**Worked example: change in volume per atom, substitution energy, distance to the site's neighbours and density of states near the Fermi level of point defects in crystals that contain tungsten**

Here 9 point defects in crystals that contain tungsten are set out with their change in volume per atom, substitution energy, distance to the site's neighbours and density of states near the Fermi level. None of these figures is measured: each was computed with r2SCAN in the unnamed code.

```
crystal   crystal structure                      defect  change in volume (%)  substitution energy (eV)  mean distance to neighbours (Å)  DOS within 0.4 eV of the Fermi level (states/eV per atom)
TaW                    P2/m  Nb-doped, cell of 32 atoms                -0.014                      0.06                            2.782                                                        0.7
WMo2              CdI2 type  Ta-doped, cell of 27 atoms                 0.391                     -0.54                            2.756                                                        0.5
TaWC                   P3m1   B-doped, cell of 27 atoms                 0.447                     -0.06                            2.181                                                        0.3
TaWN2                  Pmm2  Bi-doped, cell of 24 atoms                 4.064                      6.45                            2.456                                                        0.3
IrWO5                  Amm2  Nb-doped, cell of 28 atoms                 0.722                     -2.03                            1.983                                                        0.2
AlGaW2B2               Amm2  Pb-doped, cell of 30 atoms                 3.007                      4.03                            2.551                                                        0.2
Ta2W2CN3               P3m1   P-doped, cell of 32 atoms                 2.764                      1.51                            2.319                                                        0.2
W2MoSi6                Fmmm  Zr-doped, cell of 27 atoms                 2.309                      0.57                            2.676                                                        0.2
Nb4WCN4                P3m1   S-doped, cell of 40 atoms                 1.839                     -0.15                            2.341                                                        0.2
```

At one end of the range of substitution energies stands Bi-doped TaWN2, with 6.45 eV. At the other end is Nb-doped IrWO5, with -2.03 eV. As a general tendency, where the substitution energy is higher, the change in volume per atom is larger too. This does not hold for every pair. Although the substitution energy of Nb-doped TaW (0.06 eV) is higher than that of Nb-doped IrWO5 (-2.03 eV), the change in volume per atom of Nb-doped TaW is smaller: -0.014 % against 0.722 %. Splitting the table, the mean substitution energy is 2.60 eV for the 3 crystals that contain nitrogen and 0.34 eV for the remaining ones. All defects are taken as neutral, with energies referred to atoms exchanged with the pure elements.